### Calculated change in volume per atom, maximum gap near the Fermi level and distance to the site's neighbours of iodine-doped crystals

Here we turn to 14 iodine-doped crystals, whose change in volume per atom, maximum gap near the Fermi level and distance to the site's neighbours were calculated with r2SCAN. All calculations were made in the unnamed plane-wave code, and the table below sets out the results.

<table>
<tr><th>crystal</th><th>crystal structure</th><th>defect</th><th>change in volume (%)</th><th>max. gap near the Fermi level (eV)</th><th>mean distance to neighbours (Å)</th></tr>
<tr><td>Mo3Te4</td><td>R-3</td><td>I-doped, cell of 28 atoms</td><td>0.2</td><td>0.9</td><td>2.794</td></tr>
<tr><td>BeSe</td><td>zinc blende</td><td>I-doped, cell of 54 atoms</td><td>1.1</td><td>3.1</td><td>2.520</td></tr>
<tr><td>Zn4Cd2Te3S3</td><td>Cm</td><td>I-doped, cell of 36 atoms</td><td>1.3</td><td>1.0</td><td>2.884</td></tr>
<tr><td>YBi2BrO4</td><td>P4/mmm</td><td>I-doped, cell of 32 atoms</td><td>1.8</td><td>1.8</td><td>3.727</td></tr>
<tr><td>TlAgTe</td><td>Pnma</td><td>I-doped, cell of 24 atoms</td><td>1.8</td><td>0.9</td><td>3.232</td></tr>
<tr><td>Mg2Cd3Se5</td><td>I-4m2</td><td>I-doped, cell of 50 atoms</td><td>2.0</td><td>1.8</td><td>3.026</td></tr>
<tr><td>BaScCuSe3</td><td>Cmcm</td><td>I-doped, cell of 36 atoms</td><td>2.1</td><td>1.0</td><td>2.873</td></tr>
<tr><td>Ga2Se3</td><td>Cc</td><td>I-doped, cell of 50 atoms</td><td>2.3</td><td>1.6</td><td>2.793</td></tr>
<tr><td>Zn5CdTe6</td><td>Cm</td><td>I-doped, cell of 24 atoms</td><td>2.4</td><td>1.4</td><td>2.893</td></tr>
<tr><td>Rb2MnCl6</td><td>Fm-3m</td><td>I-doped, cell of 36 atoms</td><td>2.7</td><td>0.8</td><td>2.671</td></tr>
<tr><td>Cd7HgTe2Se6</td><td>Amm2</td><td>I-doped, cell of 32 atoms</td><td>3.0</td><td>0.6</td><td>3.046</td></tr>
<tr><td>Cd2SeS</td><td>P-4m2</td><td>I-doped, cell of 32 atoms</td><td>3.7</td><td>1.2</td><td>3.036</td></tr>
<tr><td>Cu3AsS4</td><td>Pmn2_1</td><td>I-doped, cell of 32 atoms</td><td>3.7</td><td>1.0</td><td>2.725</td></tr>
<tr><td>Ac2BrClO2</td><td>P4mm</td><td>I-doped, cell of 24 atoms</td><td>3.8</td><td>4.7</td><td>3.765</td></tr>
</table>

Between the maximum gap near the Fermi level and the distance to the site's neighbours no clear relation can be seen in this table.